## Crystals that contain niobium: entropy at 298 K and Poisson's ratio

The table lists the entropy at 298 K and Poisson's ratio of 11 crystals that contain niobium, calculated with PET-OMAD-S in UPET.

```
crystal,entropy at 298 K (J/(K·mol of atoms)),Poisson's ratio
Ti2NbB6 (R-3m),10,0.1273
Zr2NbB6 (R-3m),13,0.1559
NbAlO4 (P2/c),15,0.3240
NbMo2B6 (R-3m),16,0.2427
NbGaO4 (P2/c),18,0.3330
HfNb3C4 (Pm-3m),19,0.2582
TiNbRu2 (Heusler),31,0.3565
TaNbRu2Sb2 (P-4m2),33,0.3490
NbW (Fd-3m),33,0.3604
NbGa3 (I4/mmm),34,0.2630
Nb3W (Fm-3m),36,0.4083
```

The Poisson's ratio mostly follows the entropy at 298 K, being higher in crystals whose entropy at 298 K is higher. NbGa3 is an exception: its entropy at 298 K is higher than that of TiNbRu2 (34 J/(K·mol of atoms) against 31 J/(K·mol of atoms)), yet its Poisson's ratio is lower (0.2630 against 0.3565).